Calculated Fermi velocity and density of states near the Fermi level, crystals with the zinc-blende structure

The table lists Fermi velocity and density of states near the Fermi level for 19 crystals with the zinc-blende structure. We compute all values with PBE in FLEUR. The structures come from an earlier relaxation with PBEsol, a different method from the one used here.

\begin{tabular}{lrr}
\hline
crystal & mean Fermi velocity (×10⁵ m/s) & DOS within 0.2 eV of the Fermi level (states/eV per atom) \\
\hline
TaC & 7.0 & 0.354 \\
NiO & 2.5 & 0.901 \\
IrSi & 8.4 & 0.374 \\
HfN & 7.5 & 0.314 \\
LuS & 6.2 & 0.467 \\
MoP & 2.6 & 1.044 \\
CuSe & 5.4 & 0.785 \\
InTe & 4.0 & 0.830 \\
NbC & 5.4 & 0.488 \\
FeN & 3.7 & 0.630 \\
NbN & 3.7 & 0.684 \\
MnAs & 5.0 & 0.791 \\
BiSb & 5.6 & 0.493 \\
TiN & 5.1 & 0.429 \\
TaAs & 2.7 & 1.124 \\
ZrN & 6.6 & 0.352 \\
CrP & 4.5 & 0.492 \\
CoSi & 5.8 & 0.490 \\
MoC & 3.9 & 0.609 \\
\hline
\end{tabular}

The density of states near the Fermi level and the Fermi velocity tend to move in opposite directions: a higher density of states near the Fermi level usually comes with a lower Fermi velocity. Not every pair follows the pattern. For CuSe and CrP, the densities of states near the Fermi level are 0.785 states/eV per atom and 0.492 states/eV per atom, so CuSe has the higher density of states near the Fermi level, yet the Fermi velocities are 5.4 ×10⁵ m/s and 4.5 ×10⁵ m/s, and the Fermi velocity of CuSe is the higher one. Down one group of the periodic table the density of states near the Fermi level decreases step by step: TiN 0.429 states/eV per atom, ZrN 0.352 states/eV per atom, HfN 0.314 states/eV per atom.